The bulk modulus and mean nearest-neighbour distance of 9 crystals of space group P6_3/mmc were computed with GPAW 26.7.0, using PBE+D3(BJ), and are shown in the following table.

```
crystal  bulk modulus (GPa)  mean nearest-neighbour distance (Å)
ZrSe2                 40.16                                 2.70
HfSe2                 40.88                                 2.69
GaTe                  27.26                                 2.56
WSe2                  58.42                                 2.53
RuSe2                 55.08                                 2.49
TiS2                  49.57                                 2.43
WS2                   66.10                                 2.41
MoS2                  62.62                                 2.40
WO2                  110.95                                 2.05
```

The mean nearest-neighbour distance ranges from 2.05 Å for WO2 to 2.70 Å for ZrSe2. As a rule, the bulk modulus is lower where the mean nearest-neighbour distance is larger, though the rule is not strict. One exception is WSe2. Its mean nearest-neighbour distance is larger than that of TiS2 (2.53 Å against 2.43 Å), and still its bulk modulus, at 58.42 GPa, is higher than that of TiS2, at 49.57 GPa. Along WO2 2.05 Å, WS2 2.41 Å, WSe2 2.53 Å, where only one element moves down its group, the mean nearest-neighbour distance rises step by step.